Electron affinity, surface energy and band gap for films that contain phosphorus

Given below: electron affinity, surface energy and band gap of 9 films that contain phosphorus. All values were calculated with PBEsol, using the unnamed code.

```
crystal           crystal structure    film  electron affinity (eV)  surface energy (J/m²)  band gap (eV)
SrCaCu2P2(11-20)              P-3m1   4.0 Å                    2.65                  1.099            0.9
GaInP2(110)                  Pmn2_1  10.7 Å                    3.55                  0.975            1.2
Al3In2P5(100)                  Imm2   6.0 Å                    4.94                  0.906            0.6
Al2GaInP4(11-20)                R3m   5.9 Å                    5.04                  0.906            0.5
In5As4P(100)                    I-4  19.1 Å                    3.86                  0.792            0.6
In5P3N2(11-20)                  R3m   5.8 Å                    4.54                  0.674            0.5
Al2SbP(11-20)                  P3m1  18.4 Å                    4.00                  0.502            0.6
Al3GaP2N2(11-20)               P3m1   8.7 Å                    4.15                  0.482            1.0
Na2PS3(110)                    C2/m   5.6 Å                    2.08                  0.179            2.9
```

In most cases, the crystal with the larger electron affinity has the smaller band gap. An exception: the electron affinity of Al3GaP2N2(11-20) is larger than that of In5As4P(100) (4.15 eV against 3.86 eV), but its band gap is larger (1.0 eV against 0.6 eV). The 5 crystals that contain indium have a mean band gap of 0.7 eV, the others one of 1.4 eV.